Mean nearest-neighbour distance and maximum atomic spin moment of crystals of three elements

Below are mean nearest-neighbour distance and maximum atomic spin moment of 19 crystals of three elements, calculated with PBEsol using VASP. The mean atomic mass needs no calculation, just the formula.

```
crystal   structure  mean nearest-neighbour distance (Å)  max. spin moment of an atom (μB)  mean atomic mass (u)
NdMo6Se8        R-3                               2.5461                             3.113                 90.11
CoNi4Cu5      P-6m2                               2.4657                             1.601                 61.14
Fe2NiPt2       I4mm                               2.4786                             2.764                112.11
Ti3InO6          R3                               2.0020                             0.802                 35.44
Mn2GaB       Pmn2_1                               2.1077                             2.197                 47.60
NaV2O5         Pmmn                               1.8191                             0.534                 25.61
K2ReCl6       Fm-3m                               2.5953                             2.289                 53.01
Mn2Fe2Ni       I4mm                               2.4014                             2.476                 56.05
NdCdPd        P-62m                               2.8918                             3.158                121.02
V2SbTe        P-6m2                               2.7199                             1.494                 87.81
TaFe2W      Heusler                               2.5994                             1.404                119.12
MnPd2Ge     Heusler                               2.6504                             3.757                 85.10
GdYN2         P-6m2                               2.3175                             6.784                 68.54
BaFe3O4        Cmmm                               1.9996                             2.987                 46.11
Co2NiCu2       Immm                               2.4458                             1.547                 60.73
BaCoO2       P3_121                               2.0636                             2.381                 57.07
NaMnO2         P2/c                               2.0133                             3.432                 27.48
Co7Pd6Pt     P4/mmm                               2.6116                             1.884                 89.01
Gd2TeO2      I4/mmm                               2.4905                             6.772                 94.82
```

The largest mean nearest-neighbour distance belongs to NdCdPd (2.8918 Å) and the smallest to NaV2O5 (1.8191 Å). Where the mean atomic mass is higher, the mean nearest-neighbour distance is mostly larger as well.

Fe2NiPt2 breaks the pattern relative to MnPd2Ge, with a higher mean atomic mass (112.11 u vs 85.10 u) but a smaller mean nearest-neighbour distance (2.4786 Å vs 2.6504 Å). K2ReCl6 and GdYN2 go against the trend too. The mean atomic mass is higher for GdYN2 (68.54 u against 53.01 u), but the mean nearest-neighbour distance of GdYN2 is smaller (2.3175 Å against 2.5953 Å).